Table of density of states near the Fermi level and change in volume per atom, calculated with PBEsol in VASP 6.6.1, covering 14 point defects in crystals that contain zinc.

```
crystal,crystal structure,defect,DOS within 0.4 eV of the Fermi level (states/eV per atom),change in volume (%)
Y2Zn17,R-3m,5.88% Ni,0.353,-1.407
YZnPt,I4mm,20% Cu,0.388,-0.784
VZn3,Cu3Au type,"Cr-doped, cell of 32 atoms",0.488,-0.462
MgZnCu,Imma,25% Cd,0.230,-0.155
Mg2ZnSi2GeP6,Cm,5.56% S,0.226,-0.097
ZnSiBiAs,R3m,"S-doped, cell of 28 atoms",0.133,-0.055
Ti2Zn3Ge3,C2/m,"Ga-doped, cell of 24 atoms",0.364,0.262
LuZnInNi,F-43m,"Ga-doped, cell of 32 atoms",0.408,0.274
Rb2Zn3GeAs4,C222,25% S,0.158,0.298
Ti2ZnCuSi4,P-4m2,25% Ta,0.233,0.796
ZnSiP2,R3m,"Se-doped, cell of 28 atoms",0.162,1.155
TiZn2Pd,P4/mmm,6.25% In,0.750,1.565
LiZn2Ni,Heusler,25% W,0.439,1.642
ZnAl2,P-3m1,"In-doped, cell of 24 atoms",0.381,2.588
```

Range of density of states near the Fermi level: from 0.133 states/eV per atom for S-doped ZnSiBiAs up to 0.750 states/eV per atom for TiZn2Pd with 6.25% In. Sorting by density of states near the Fermi level does not put the change in volume per atom in any recognisable order. For YZnPt with 20% Cu and In-doped ZnAl2 the density of states near the Fermi level is almost equal (0.388 states/eV per atom, 0.381 states/eV per atom), while the change in volume per atom is -0.784 % for the first and 2.588 % for the second. Split by whether they contain silicon: 4 crystals do, with a mean density of states near the Fermi level of 0.189 states/eV per atom, and the rest average 0.396 states/eV per atom.